Crystals that contain aluminium: band gaps

Values of band gaps for 13 crystals that contain aluminium follow. They were calculated with PBEsol in FLEUR. The structures used here were relaxed with PBE in advance. The formula alone gives the mean atomic mass. It is not a calculated result.

| crystal | structure | band gap (eV) | mean atomic mass (u) |
|---|---|---|---|
| Ta2Nb2Al10CuAg | I4/mmm | 0.00 | 62 |
| TiAlRh2 | P4/mmm | 0.00 | 70 |
| Ti2AlCu | Pmmm | 0.00 | 47 |
| Al5CuWMo | P4/mmm | 0.00 | 60 |
| Al2NiCu | P4/mmm | 0.00 | 44 |
| AlInSbP | R3m | 0.00 | 74 |
| AlInSbAs | Pmn2_1 | 0.16 | 85 |
| Sc3AlN4 | Pmmm | 0.25 | 27 |
| AlIn2N3 | Cmc2_1 | 0.82 | 50 |
| LiAlO2 | P3m1 | 1.95 | 16 |
| Al3InN4 | Pm | 1.96 | 31 |
| ScAlIn2O6 | P-6m2 | 1.97 | 40 |
| ScAlO3 | I4/mcm | 2.76 | 24 |

In most cases a crystal with a larger band gap has a lower mean atomic mass. AlInSbAs is an exception: its band gap is larger than that of Ti2AlCu (0.16 eV against 0.00 eV), yet its mean atomic mass is higher (85 u against 47 u).

These calculations do not show whether all of these crystals can be made. Some exist only on paper.